This page lists the longitudinal speed of sound, Debye temperature, Poisson's ratio and volume per atom of 18 crystals of three elements. I calculated all values with SevenNet-0 in SevenNet.

```
crystal,longitudinal speed of sound (km/s),elastic Debye temperature (K),Poisson's ratio,volume per atom (Å³)
Co3Pd4Sn4 (P3m1),3.983,185.3,0.4297,16.662
Fe2CoPd (P-6m2),5.156,284.7,0.4114,13.349
Al4NiAg3 (R-3m),4.855,275.5,0.3911,15.788
Co3Ni5Ru2 (P-6m2),5.542,350.1,0.3897,11.622
Al5CuAg (P-6m2),5.058,288.4,0.3887,15.960
Si2Sn2Pb (R3m),3.416,157.8,0.3865,30.719
Zr3PtSi4 (Pm),4.962,295.8,0.3656,17.379
ScTaO4 (C2/m),6.191,408.6,0.3540,14.036
HfCdN2 (P3m1),4.685,313.6,0.3505,13.811
MnFe2Ni5 (Pmmm),4.976,364.7,0.3414,11.211
Sr3LaBi2 (Immm),2.527,123.3,0.3369,39.205
In2CS (R3m),4.526,276.0,0.3303,20.919
TaCrO4 (Cmcm),4.665,333.5,0.3269,13.277
ScTaC2 (R-3m),6.860,545.1,0.2843,12.056
ScHfC2 (R-3m),6.912,557.7,0.2580,12.835
Ca6ZrO8 (Fm-3m),7.192,558.0,0.2494,14.911
Sr3MgO4 (P4/mmm),5.853,448.1,0.2406,16.015
AsP2N5 (Cm),7.103,665.3,0.1845,10.347
```

Volume per atom ranges from 10.347 Å³ for AsP2N5 up to 39.205 Å³ for Sr3LaBi2. On the whole, volume per atom falls as Debye temperature rises in this table, with some exceptions.

One case against the trend: for Ca6ZrO8 the Debye temperature is 558.0 K and the volume per atom is 14.911 Å³, for Co3Ni5Ru2 the Debye temperature is 350.1 K and the volume per atom is 11.622 Å³. The higher Debye temperature here comes with the larger volume per atom. I also found Sr3MgO4 and Fe2CoPd going against it. With 448.1 K against 284.7 K, Sr3MgO4 has a higher Debye temperature than Fe2CoPd, while its volume per atom of 16.015 Å³ is larger than that of Fe2CoPd, which is 13.349 Å³.